Density of states near the Fermi level, Drude plasma energy and basal-plane product of resistivity and mean free path of crystals that contain carbon

Below are the density of states near the Fermi level, Drude plasma energy and basal-plane product of resistivity and mean free path of 9 crystals that contain carbon. None of these values is measured: each was calculated with LDA, using SIESTA. Before these calculations, all structures were relaxed using PBEsol.

| crystal | structure | DOS within 0.2 eV of the Fermi level (states/eV per atom) | Drude plasma energy (eV) | basal-plane product of resistivity and mean free path (×10⁻¹⁶ Ω m²) |
|---|---|---|---|---|
| TiTaC2 | R-3m | 0.295 | 6.1 | 9.637 |
| TaSiC2 | R-3m | 0.263 | 5.8 | 11.751 |
| MoSiC2 | P-4m2 | 0.662 | 5.4 | 7.499 |
| TaSiC2 | P-4m2 | 0.511 | 4.7 | 9.476 |
| NbSiC2 | P-4m2 | 0.633 | 4.6 | 8.908 |
| NbSiC2 | R3m | 0.460 | 3.9 | 14.496 |
| WSiC2 | R3m | 0.393 | 3.6 | 13.337 |
| TiWC | P3m1 | 0.364 | 1.7 | 48.934 |
| HfWC | P3m1 | 0.376 | 1.6 | 50.642 |

On the whole, the basal-plane product of resistivity and mean free path is smaller where the Drude plasma energy is higher. Compare TaSiC2 (R-3m) with NbSiC2 (P-4m2): TaSiC2 (R-3m) has the higher Drude plasma energy (5.8 eV against 4.6 eV) but the larger basal-plane product of resistivity and mean free path (11.751 ×10⁻¹⁶ Ω m² against 8.908 ×10⁻¹⁶ Ω m²). Another pair that breaks the pattern is TiTaC2 and MoSiC2. Although TiTaC2 has the higher Drude plasma energy, at 6.1 eV compared with 5.4 eV, its basal-plane product of resistivity and mean free path of 9.637 ×10⁻¹⁶ Ω m² is larger than that of MoSiC2, which is 7.499 ×10⁻¹⁶ Ω m². Of the crystals in the table, HfWC has the largest basal-plane product of resistivity and mean free path (50.642 ×10⁻¹⁶ Ω m²) and MoSiC2 the smallest basal-plane product of resistivity and mean free path (7.499 ×10⁻¹⁶ Ω m²). The mean basal-plane product of resistivity and mean free path is 37.638 ×10⁻¹⁶ Ω m² among the 3 crystals that contain tungsten and 10.294 ×10⁻¹⁶ Ω m² among the remainder.